For 15 crystals that contain selenium, we report the longitudinal speed of sound and refractive index as obtained from calculations with LDA, run in VASP.

```
crystal               longitudinal speed of sound (km/s)  long-wavelength refractive index
MgZn2Se3 (Imm2)                                    4.480                              2.53
BeSe (zinc blende)                                 5.986                              2.47
SiGeSe2S2 (C2)                                     3.517                              2.68
MgZnSe2 (P3m1)                                     4.453                              2.45
ZnBeSe2 (P-4m2)                                    5.100                              2.59
Li2SeO3 (Cc)                                       5.235                              1.85
SrSe (rock salt)                                   4.381                              2.36
Li3PSe4 (I-42m)                                    3.536                              2.37
Be3CdSe3S (R3m)                                    5.277                              2.53
CaSe (rock salt)                                   5.150                              2.46
Li3PSe2S2 (Fmm2)                                   4.143                              2.25
Na2Se (antifluorite)                               4.249                              2.00
Mg4TeSe2S (Amm2)                                   4.580                              2.22
Mg3ZnSe4 (P3m1)                                    4.517                              2.32
BaSe (rock salt)                                   3.814                              2.40
```

Among the crystals listed, the highest longitudinal speed of sound belongs to BeSe (5.986 km/s) and the lowest longitudinal speed of sound to SiGeSe2S2 (3.517 km/s). No clear trend connects the longitudinal speed of sound with the refractive index here. The 3 crystals that contain beryllium have a mean longitudinal speed of sound of 5.454 km/s, compared with 4.338 km/s for the rest.